# A table of mean nearest-neighbour distance, formation energy and maximum atomic spin moment for crystals of three elements

The table lists the calculated mean nearest-neighbour distance, formation energy and maximum atomic spin moment of 10 crystals of three elements, obtained at the r2SCAN level with the unnamed plane-wave code. The average atomic mass came from the formula alone, not from the calculations.

```
crystal                mean nearest-neighbour distance (Å)  mean atomic mass (u)  formation energy (eV/atom)  max. spin moment of an atom (μB)
NaV2O5 (Pmmn)                                         1.81                 25.61                     -2.5672                              0.39
TiVO4 (Pnc2)                                          1.87                 27.13                     -2.9435                              0.88
Sr2FeO3 (Immm)                                        2.16                 46.51                     -2.4793                              3.48
V3Fe3Sn2 (P-6m2)                                      2.55                 69.72                      0.0321                              2.56
FeNiSb (half-Heusler)                                 2.53                 78.77                     -0.0256                              3.29
Ca2Cr2O5 (P4/mmm)                                     2.05                 29.35                     -2.6059                              2.40
Co3Ni3Ir (R3m)                                        2.47                 77.87                      0.0575                              2.02
Cr2NiO3 (P-3m1)                                       2.11                 35.11                     -1.4183                              2.96
NaFeBr4 (P4/mmm)                                      2.74                 66.41                     -0.9368                              3.77
InFe2Pb (Imm2)                                        2.70                108.43                      0.1711                              2.73
```

Broadly, the crystals with the larger mean nearest-neighbour distances were also those with the larger maximum atomic spin moments. One exception was V3Fe3Sn2 compared with Sr2FeO3. Its mean nearest-neighbour distance was larger, at 2.55 Å versus 2.16 Å, but its maximum atomic spin moment, at 2.56 μB, was smaller than the 3.48 μB of Sr2FeO3. The comparison of Co3Ni3Ir with Cr2NiO3 turned up a further case. The mean nearest-neighbour distance of Co3Ni3Ir was larger (2.47 Å versus 2.11 Å), and yet the maximum atomic spin moment of Co3Ni3Ir was smaller (2.02 μB versus 2.96 μB). At one end of the range was NaFeBr4, with a maximum atomic spin moment of 3.77 μB. At the other was NaV2O5, with 0.39 μB. For the 3 crystals that contain vanadium, the average maximum atomic spin moment was 1.28 μB. The remaining crystals averaged 2.95 μB.